Calculated change in volume per atom and distance to the site's neighbours for point defects in crystals that contain gallium

This table covers 18 point defects in crystals that contain gallium. It shows change in volume per atom and distance to the site's neighbours. Each value is an r2SCAN result from the unnamed code.

\begin{tabular}{lrrrr}
\hline
crystal & crystal structure & defect & change in volume (\%) & mean distance to neighbours (Å) \\
\hline
TaGaO4 & P2/c & 12.5\% S & 10.838 & 2.4028 \\
Ga3B4P7 & I-4m2 & 12.5\% Al & 4.261 & 2.3004 \\
Ga2In3P5 & R3m & Pb-doped, cell of 30 atoms & 1.746 & 2.6635 \\
GaIn2P3 & P3m1 & 16.7\% Si & 1.406 & 2.5251 \\
AlGa2SbAs2 & P3m1 & Cd-doped, cell of 24 atoms & 1.278 & 2.6403 \\
GaCuTeSe & I2\_12\_12\_1 & Sb-doped, cell of 32 atoms & 1.275 & 2.5547 \\
GaP & wurtzite & 4.17\% Se & 1.206 & 2.5858 \\
Ti2GaC & P6\_3/mmc & B-doped, cell of 32 atoms & 0.908 & 2.1532 \\
Al4GaAs5 & Cm & Cd-doped, cell of 50 atoms & 0.780 & 2.6001 \\
Ga2In2Sb3As & Cm & Cd-doped, cell of 32 atoms & 0.503 & 2.7619 \\
Ti3Ga & P6\_3/mmc & Al-doped, cell of 24 atoms & 0.381 & 2.8331 \\
LaGa2PtIr & Cmme & Zn-doped, cell of 30 atoms & 0.059 & 2.5305 \\
Zr2Ga & I4/mcm & 12.5\% Ge & -0.195 & 2.8423 \\
GaTe & rock salt & Zn-doped, cell of 54 atoms & -0.322 & 2.8972 \\
Ga2O3 & C2/m & 8.33\% Ni & -0.664 & 1.9746 \\
GaSb & zinc blende & Ni-doped, cell of 32 atoms & -1.234 & 2.4975 \\
GaIn3AsP3 & Cm & Zn-doped, cell of 32 atoms & -1.669 & 2.4071 \\
GaInTe2 & I4/mcm & 25\% S & -4.971 & 2.2915 \\
\hline
\end{tabular}

Knowing the distance to the site's neighbours of a crystal here does not help predict its change in volume per atom. By distance to the site's neighbours, Ga3B4P7 with 12.5% Al and GaInTe2 with 25% S are almost equal (2.3004 Å and 2.2915 Å). By change in volume per atom, they are not: 4.261 % against -4.971 %.